### A table of silicon vacancies with their maximum shift of a host atom, density of states near the Fermi level and outward shift of the neighbours

Here we collect 12 silicon vacancies together with their maximum shift of a host atom, density of states near the Fermi level and outward shift of the neighbours. Every value was calculated with r2SCAN, using VASP.

| crystal | crystal structure | defect | max. shift of a host atom (Å) | DOS within 0.4 eV of the Fermi level (states/eV per atom) | mean outward shift of neighbours (Å) |
|---|---|---|---|---|---|
| Si4GeSnC4 | P3m1 | Si vacancy (site 3 of 4), cell of 29 atoms | 0.509 | 0.19 | 0.42 |
| Si7C | P-43m | Si vacancy (next to 1 C), cell of 31 atoms | 0.404 | 0.18 | 0.40 |
| Si4GeC3 | Amm2 | Si vacancy (next to 2 C), cell of 31 atoms | 0.499 | 0.12 | 0.17 |
| Si3C | P3m1 | Si vacancy (next to 3 C), cell of 35 atoms | 2.089 | 0.12 | 0.02 |
| Si5GeC4 | Cm | Si vacancy (site 5 of 5), cell of 29 atoms | 1.869 | 0.01 | 0.01 |
| WSi2 | I4/mmm | Si vacancy, cell of 26 atoms | 0.121 | 0.33 | -0.01 |
| HfTi2NbSi8 | Pm | Si vacancy (site 7 of 8), cell of 23 atoms | 0.106 | 0.30 | -0.01 |
| HfTi7Si8 | Fmmm | Si vacancy (site 2 of 2), cell of 31 atoms | 0.093 | 0.62 | -0.02 |
| WMoSi4 | Cmmm | Si vacancy (next to 2 Mo, 5 Si and 3 W), cell of 35 atoms | 0.143 | 0.32 | -0.02 |
| TaSi2 | P6_222 | Si vacancy (site 1 of 2), cell of 26 atoms | 0.109 | 0.28 | -0.03 |
| Pt8Si3Ge | C2/m | Si vacancy (site 2 of 2), cell of 23 atoms | 0.040 | 0.31 | -0.03 |
| Si4GeSn2C5 | P3m1 | Si vacancy (site 1 of 4), cell of 35 atoms | 0.380 | 0.04 | -0.12 |

The density of states near the Fermi level ranges from 0.01 states/eV per atom for the Si vacancy in Si5GeC4 up to 0.62 states/eV per atom for the Si vacancy in HfTi7Si8. On the whole, the density of states near the Fermi level is lower where the maximum shift of a host atom is larger, although this is a tendency and not a strict rule. One exception: the Si vacancy in Si4GeSnC4 has a larger maximum shift of a host atom than the Si vacancy in Si4GeSn2C5 (0.509 Å against 0.380 Å), while its density of states near the Fermi level is higher (0.19 states/eV per atom against 0.04 states/eV per atom). The same kind of exception appears with the Si vacancy in WSi2 and the Si vacancy in HfTi2NbSi8. Here the Si vacancy in WSi2 is the one with the larger maximum shift of a host atom, 0.121 Å as opposed to 0.106 Å, yet the density of states near the Fermi level of the Si vacancy in WSi2, 0.33 states/eV per atom, is higher than the 0.30 states/eV per atom found for the Si vacancy in HfTi2NbSi8.